Computed band gap, electron affinity and ionisation energy of selected sheets that contain selenium

The table lists the band gap, electron affinity and ionisation energy of 9 sheets that contain selenium, calculated with MS2 in VASP. All structures had been relaxed with PBE+D3(BJ) prior to the calculations.

```
crystal,form,band gap (eV),electron affinity (eV),ionisation energy (eV)
GeSn2Se6,2 layers,0.6,5.40,6.00
ZrSe2,4 layers,0.4,5.33,5.75
SnSe2,4 layers,0.8,5.22,6.06
ZrHfSe4,2 layers,0.5,5.21,5.72
ZnPbSe2,2 layers,1.2,4.63,5.81
BiSbTe2Se,2 layers,0.4,4.49,4.94
MoSe2,4 layers,1.0,4.16,5.13
WMoSe2S2,single layer,1.6,3.97,5.57
MoSeS,2 layers,1.0,3.75,4.78
```

GeSn2Se6 has the largest electron affinity in the table (5.40 eV), and MoSeS has the smallest electron affinity (3.75 eV). A higher ionisation energy mostly goes with a larger electron affinity in this table. Compare WMoSe2S2 and BiSbTe2Se: ionisation energy 5.57 eV against 4.94 eV, electron affinity 3.97 eV against 4.49 eV. Despite the higher ionisation energy, WMoSe2S2 has the smaller electron affinity. The mean electron affinity is 3.96 eV among the 3 crystals that contain molybdenum and 5.05 eV among the others.